### Crystals of space group R3m: bulk modulus and elastic constant C44

Here we compare 12 crystals of space group R3m. We calculate their bulk modulus and elastic constant C44 with PET-MAD-S 1.6, using UPET. The mean atomic mass does not come from the calculations. It follows from the formula.

| crystal | bulk modulus (GPa) | C44 (GPa) | mean atomic mass (u) |
|---|---|---|---|
| YSc2InN4 | 176.15 | 102.92 | 43.71 |
| HfSi4PbN8 | 171.29 | 81.13 | 43.58 |
| ZnGeN2 | 159.33 | 78.35 | 41.51 |
| Pb5Te2Se2S | 45.14 | 36.66 | 148.12 |
| SrZrPt2Bi2 | 64.57 | 28.13 | 164.49 |
| Al8Bi4AsP3 | 56.34 | 27.80 | 76.23 |
| Ba2HF3 | 51.62 | 25.40 | 55.44 |
| In5SbAsP3 | 57.85 | 23.30 | 86.37 |
| CdPbP2 | 53.67 | 19.00 | 95.39 |
| CaAg4SbP | 61.43 | 13.36 | 89.18 |
| Sr2LiPt | 23.53 | 8.12 | 94.32 |
| Hg2AsI | 26.87 | 2.86 | 150.75 |

- We find the highest bulk modulus for YSc2InN4, at 176.15 GPa, and the lowest bulk modulus for Sr2LiPt, at 23.53 GPa.
- The bulk modulus and the elastic constant C44 mostly go up together in this table.
- The tendency fails for CaAg4SbP against Pb5Te2Se2S: the bulk modulus of CaAg4SbP is higher (61.43 GPa versus 45.14 GPa), and still its elastic constant C44 is lower (13.36 GPa versus 36.66 GPa).
- On average, the bulk modulus is 168.92 GPa for the 3 crystals that contain nitrogen and 49.00 GPa for the others.